Volume per atom, formation energy and density across crystals that contain boron

The numbers below are calculated, not measured. They give volume per atom, formation energy and density for 10 crystals that contain boron, from LDA runs in CP2K 2026.2. I didn't calculate the mean atomic mass. It's taken from the formula of each crystal.

| crystal | structure | volume per atom (Å³) | mean atomic mass (u) | formation energy (eV/atom) | density (g/cm³) |
|---|---|---|---|---|---|
| BSb | P4/nmm | 17.43 | 66.3 | 0.932 | 6.31 |
| Ga2InB3As6 | P3m1 | 16.50 | 61.4 | 0.222 | 6.18 |
| GaBSbN | R3m | 14.67 | 54.1 | -0.078 | 6.12 |
| AlBAsN | R3m | 12.04 | 31.7 | -0.752 | 4.37 |
| BSbO4 | I-4 | 12.62 | 32.8 | -1.716 | 4.31 |
| InB3N4 | P-6m2 | 11.42 | 25.4 | 0.605 | 3.70 |
| InB5P2N4 | P3m1 | 11.14 | 23.9 | -0.070 | 3.56 |
| Al2InBP4 | P3m1 | 18.96 | 37.9 | -0.215 | 3.32 |
| GaB5P2N4 | P3m1 | 10.45 | 20.1 | -0.264 | 3.20 |
| AlBP2 | C2/m | 15.18 | 24.9 | -0.243 | 2.73 |

Al2InBP4 has the largest volume per atom, at 18.96 Å³. GaB5P2N4 has the smallest, at 10.45 Å³. If you sort by volume per atom, the mean atomic mass mostly rises along with it. A larger volume per atom tends to mean a higher mean atomic mass. The trend breaks for Al2InBP4 and Ga2InB3As6. Their volumes per atom are 18.96 Å³ and 16.50 Å³, their mean atomic masses 37.9 u and 61.4 u. So Al2InBP4 has the larger volume per atom but a lower mean atomic mass. Another case is AlBP2 against AlBAsN. With 15.18 Å³ against 12.04 Å³, AlBP2 has the larger volume per atom. Even so, its mean atomic mass is lower: 24.9 u for AlBP2 and 31.7 u for AlBAsN. The 5 crystals that contain nitrogen have a mean volume per atom of 11.94 Å³. The others average 16.14 Å³.